**Sheets that contain calcium: energy above the bulk and ionisation energy**

This file covers 6 sheets that contain calcium. Their energy above the bulk and ionisation energy are results of calculations with PBE+D3(BJ) in VASP, not measured values.

\begin{tabular}{lrrr}
\hline
crystal & form & energy above the bulk (J/m²) & ionisation energy (eV) \\
\hline
CaCdBr4 & single layer & 0.195 & 7.4 \\
CaMgCl4 & 2 layers & 0.197 & 8.1 \\
CaMg2I6 & single layer & 0.206 & 6.4 \\
CaHBr & single layer & 0.319 & 6.9 \\
CaCdH4O4 & 3 layers & 0.502 & 4.6 \\
CaH2O2 & 3 layers & 0.511 & 4.8 \\
\hline
\end{tabular}

As a tendency, the energy above the bulk is lower for crystals whose ionisation energy is higher. The tendency does not hold for CaMgCl4 and CaCdBr4. Although the ionisation energy of CaMgCl4 is higher (8.1 eV compared with 7.4 eV), its energy above the bulk, 0.197 J/m², is higher than that of CaCdBr4, 0.195 J/m².